**Distance to the site's neighbours and substitution energy for gallium-doped crystals that contain silicon**

The table lists distance to the site's neighbours and substitution energy for 9 gallium-doped crystals that contain silicon, calculated with PBE in VASP.

| crystal | crystal structure | defect | mean distance to neighbours (Å) | substitution energy (eV) |
|---|---|---|---|---|
| Si7Ge | Cm | Ga-doped, cell of 32 atoms | 2.402 | 0.5 |
| SiGeO4 | P2_12_12 | Ga-doped, cell of 24 atoms | 1.969 | 1.1 |
| CoSi2 | fluorite | Ga-doped, cell of 24 atoms | 2.386 | 0.7 |
| Si2N2O | Cmc2_1 | Ga-doped, cell of 30 atoms | 1.884 | 4.1 |
| MoSi2 | I4/mmm | Ga-doped, cell of 27 atoms | 2.660 | 0.7 |
| WSiC2 | P3m1 | Ga-doped, cell of 32 atoms | 2.041 | 1.5 |
| Co3RhSi4 | R3 | Ga-doped, cell of 32 atoms | 2.641 | 0.6 |
| Si3Ge | R3m | Ga-doped, cell of 28 atoms | 2.407 | 0.6 |
| NiSi2 | fluorite | Ga-doped, cell of 24 atoms | 2.412 | -0.1 |

By and large, the crystals with the higher substitution energy are those with the smaller distance to the site's neighbours. Compare Ga-doped MoSi2 with Ga-doped Si7Ge. With 0.7 eV, Ga-doped MoSi2 has the higher substitution energy (against 0.5 eV), yet its distance to the site's neighbours of 2.660 Å is larger than the 2.402 Å of Ga-doped Si7Ge. The distance to the site's neighbours is largest for Ga-doped MoSi2, at 2.660 Å, and smallest for Ga-doped Si2N2O, at 1.884 Å. All defects are neutral, with energies referring to atoms exchanged with the pure elements.